# Table of work function and density of states near the Fermi level for films that contain iridium

For each of 11 films that contain iridium, the table gives work function and density of states near the Fermi level. Values are results of RPBE calculations carried out with SIESTA. The input structures were relaxed with PBEsol prior to this work.

| crystal | crystal structure | film | work function (eV) | DOS within 0.2 eV of the Fermi level (states/eV per atom) |
|---|---|---|---|---|
| Ga3Ir(100) | P4_2/mnm | 16.2 Å | 4.356 | 0.3 |
| CaHfZnIr(110) | F-43m | 7.0 Å | 2.553 | 0.6 |
| FeIrRu(0001) | – | 13 Å, Fe at the surface | 4.279 | 1.2 |
| CoIrRu(0001) | – | 13 Å, Co at the surface | 4.437 | 1.3 |
| NiIrSi2(110) | Pmm2 | 4.5 Å | 4.800 | 0.5 |
| PdIr(10-11) | R-3m | 4.7 Å | 4.827 | 1.4 |
| Al2CoIr(110) | Heusler | 6.2 Å | 4.652 | 0.7 |
| IrRu2(0001) | – | 13 Å, Ru at the surface | 4.805 | 1.2 |
| CoIr(001) | C2/m | 17.3 Å | 4.421 | 1.4 |
| PdIrGe(100) | P4/nmm | 9.6 Å | 4.604 | 0.6 |
| AgIrRu(0001) | – | 13 Å, Ag at the surface | 4.606 | 0.8 |

With almost equal work functions, 4.800 eV for NiIrSi2(110) and 4.827 eV for PdIr(10-11), the two crystals differ clearly in density of states near the Fermi level, at 0.5 states/eV per atom and 1.4 states/eV per atom. The work function and the density of states near the Fermi level show no consistent trend with respect to each other here.